Using SIESTA at the optB88-vdW level, we have calculated the electron affinity, minimum direct gap and ionisation energy of 6 sheets that contain selenium. The results are collected in the table below. All structures had been optimised with r2SCAN+D3(BJ) before the present calculations.

| crystal | form | electron affinity (eV) | minimum direct gap (eV) | ionisation energy (eV) |
|---|---|---|---|---|
| ZrHf3Se8 | 2 layers | 5.28 | 0.63 | 5.9 |
| Bi2Se3 | single layer | 4.50 | 1.31 | 5.8 |
| WMoSe3S | 2 layers | 4.29 | 1.48 | 5.5 |
| MoSe2 | 3 layers | 4.17 | 1.43 | 5.2 |
| Mo2SeS3 | 2 layers | 4.18 | 1.57 | 5.2 |
| BiSbTe2Se | 2 layers | 4.62 | 0.62 | 5.2 |

A larger electron affinity is, for the most part, accompanied by a smaller minimum direct gap. Comparing ZrHf3Se8 with BiSbTe2Se illustrates a departure from the trend. With an electron affinity of 5.28 eV against 4.62 eV, ZrHf3Se8 might be expected to follow the pattern, yet its minimum direct gap of 0.63 eV is larger than the 0.62 eV found for BiSbTe2Se. Of the crystals considered, ZrHf3Se8 has the largest electron affinity, at 5.28 eV, whereas MoSe2 has the smallest, at 4.17 eV. Among the 3 crystals that contain molybdenum, the mean electron affinity is 4.21 eV. The remaining crystals have a mean of 4.80 eV.